This table holds calculated values for 15 crystals of space group R-3m. It gives their elastic constant C12 and formation energy. PBE+D3(BJ) in the unnamed plane-wave code was used.

| crystal | C12 (GPa) | formation energy (eV/atom) |
|---|---|---|
| V2Mo2O11 | 73.6 | -1.995 |
| Ta2W2O11 | 70.1 | -2.455 |
| NiO2 | 68.3 | -0.681 |
| Nb2Mo2O11 | 63.6 | -2.270 |
| In2Te3 | 30.9 | -0.249 |
| GaS | 29.1 | -0.731 |
| Bi3SbS6 | 27.4 | -0.450 |
| Sb2Se3 | 24.6 | -0.272 |
| Bi3SbSe6 | 24.5 | -0.368 |
| CdCl2 | 20.8 | -1.210 |
| ZnPbI4 | 20.4 | -0.817 |
| Sb2Te3 | 18.9 | -0.126 |
| MgCl2 | 18.2 | -2.014 |
| CdPbI4 | 13.5 | -0.894 |
| MnPbI4 | 13.3 | -0.828 |

There is no clear link between the formation energy and the elastic constant C12 here. For V2Mo2O11, the formation energy is -1.995 eV/atom and the elastic constant C12 is 73.6 GPa. For MgCl2, they are -2.014 eV/atom and 18.2 GPa. So the formation energy matches closely, but the elastic constant C12 clearly differs.

Mean formation energy of the 4 crystals that contain oxygen: -1.850 eV/atom. Mean formation energy of the others: -0.724 eV/atom. The largest value of the formation energy is -0.126 eV/atom, for Sb2Te3. The smallest is -2.455 eV/atom, for Ta2W2O11.